### Crystals that contain manganese: mean nearest-neighbour distance, degree of spin polarisation near the Fermi level, maximum atomic spin moment and Fermi velocity

Here are mean nearest-neighbour distance, degree of spin polarisation near the Fermi level, maximum atomic spin moment and Fermi velocity for 9 crystals that contain manganese. The calculations used PBE and were carried out in Quantum ESPRESSO.

\begin{tabular}{lrrrrr}
\hline
crystal & structure & mean nearest-neighbour distance (Å) & degree of spin polarisation (\%) & max. spin moment of an atom (μB) & mean Fermi velocity (×10⁵ m/s) \\
\hline
MnMo & Cmmm & 2.586 & 36.4 & 1.8 & 4.4 \\
MnO2 & fluorite & 2.070 & 99.2 & 3.0 & 3.3 \\
MnAlGa2 & Heusler & 2.776 & 39.9 & 3.6 & 6.5 \\
MnAuSb & half-Heusler & 2.792 & 33.3 & 4.2 & 4.6 \\
Mn2NiAg & P4/mmm & 2.614 & 54.9 & 3.6 & 3.6 \\
MnGaNi2 & I4/mmm & 2.543 & 2.0 & 3.3 & 4.7 \\
MnZnTe2 & P-3m1 & 2.893 & 8.7 & 4.2 & 4.0 \\
Mn2ZnAl & P4/mmm & 2.624 & 50.9 & 2.6 & 3.7 \\
MnNi2Sn & Heusler & 2.623 & 25.8 & 3.6 & 4.6 \\
\hline
\end{tabular}

A larger mean nearest-neighbour distance tends to go with a larger maximum atomic spin moment. MnMo and MnO2 run against this tendency. The mean nearest-neighbour distance of MnMo is larger, at 2.586 Å against 2.070 Å. Yet its maximum atomic spin moment is smaller, at 1.8 μB against 3.0 μB. A further case runs against the tendency. For Mn2ZnAl, the mean nearest-neighbour distance is 2.624 Å, and for Mn2NiAg it is 2.614 Å. The maximum atomic spin moment of Mn2ZnAl is smaller, at 2.6 μB compared to 3.6 μB for Mn2NiAg. Compare Mn2ZnAl with MnNi2Sn. Their mean nearest-neighbour distances nearly match, at 2.624 Å and 2.623 Å. Their maximum atomic spin moments do not, at 2.6 μB and 3.6 μB.